**Calculated electron affinity, surface energy, mean nearest-neighbour distance and band gap for films with (0001) faces**

Here are electron affinity, surface energy, mean nearest-neighbour distance and band gap for 8 films with (0001) faces. All values come from LDA calculations run in GPAW 26.7.0.

\begin{tabular}{lrrrrrr}
\hline
crystal & crystal structure & film & electron affinity (eV) & surface energy (J/m²) & mean nearest-neighbour distance (Å) & band gap (eV) \\
\hline
Na3Bi(0001) & P6\_3/mmc & 9.6 Å & 2.853 & 0.30 & 3.073 & 0.18 \\
Bi(0001) & R-3m & 3.8 Å & 4.464 & 0.31 & 3.047 & 0.47 \\
KMo3S3(0001) & P6\_3/m & 8.8 Å & 4.496 & 1.27 & 2.504 & 0.17 \\
Ga2O3(0001) & R-3c & 6.7 Å & 4.599 & 1.47 & 1.881 & 3.14 \\
In2S3(0001) & R-3c & 5.8 Å & 4.821 & 0.43 & 2.428 & 1.26 \\
Te(0001) & P3\_121 & 11.9 Å & 5.175 & 0.39 & 3.022 & 0.18 \\
GeS2(0001) & P3\_221 & 9.2 Å & 5.444 & 0.67 & 2.167 & 1.33 \\
GeO2(0001) & P3\_121 & 9.4 Å & 5.512 & 1.12 & 1.749 & 2.87 \\
\hline
\end{tabular}

- Ga2O3(0001) comes out with the largest band gap, 3.14 eV. The smallest band gap belongs to KMo3S3(0001), at 0.17 eV.
- Roughly speaking, band gap runs against mean nearest-neighbour distance: a larger mean nearest-neighbour distance mostly goes with a smaller band gap.
- Bi(0001) and KMo3S3(0001) don't fit this. The mean nearest-neighbour distance of Bi(0001) is larger (3.047 Å vs. 2.504 Å), but its band gap of 0.47 eV is larger than the 0.17 eV of KMo3S3(0001).